### Point defects in crystals that contain germanium and their maximum shift of a host atom and maximum gap near the Fermi level

Unnamed-code calculations with PBEsol supplied the maximum shift of a host atom and maximum gap near the Fermi level of the 8 point defects in crystals that contain germanium tabulated below.

| crystal | crystal structure | defect | max. shift of a host atom (Å) | max. gap near the Fermi level (eV) |
|---|---|---|---|---|
| ZrHfGe2O8 | I-4 | O interstitial, cell of 25 atoms | 0.9 | 3.9 |
| SiGe3O8 | C2 | Ge vacancy (site 2 of 2), cell of 23 atoms | 0.7 | 2.0 |
| Si4Ge | C2 | O interstitial, cell of 31 atoms | 0.4 | 0.6 |
| Ge3N4 | P31c | Ge vacancy (site 2 of 2), cell of 27 atoms | 0.3 | 1.4 |
| Si3Ge | R3m | Ge interstitial, +1% biaxial strain in the (0001) plane, cell of 53 atoms | 0.2 | 0.4 |
| SiGe5N8 | Pm | N vacancy (site 7 of 8), cell of 27 atoms | 0.2 | 0.7 |
| SiGe | R-3m | Si-on-Ge antisite, cell of 64 atoms | 0.0 | 0.3 |
| Si9Ge | R3m | Ge-on-Si antisite (site 7 of 9), cell of 40 atoms | 0.0 | 0.4 |

Crystals with a larger maximum gap near the Fermi level tend to have a larger maximum shift of a host atom as well. Compared with the O interstitial in Si4Ge, the Ge vacancy in Ge3N4 has a larger maximum gap near the Fermi level, 1.4 eV against 0.6 eV. Even so, its maximum shift of a host atom of 0.3 Å is smaller than that of the O interstitial in Si4Ge, 0.4 Å.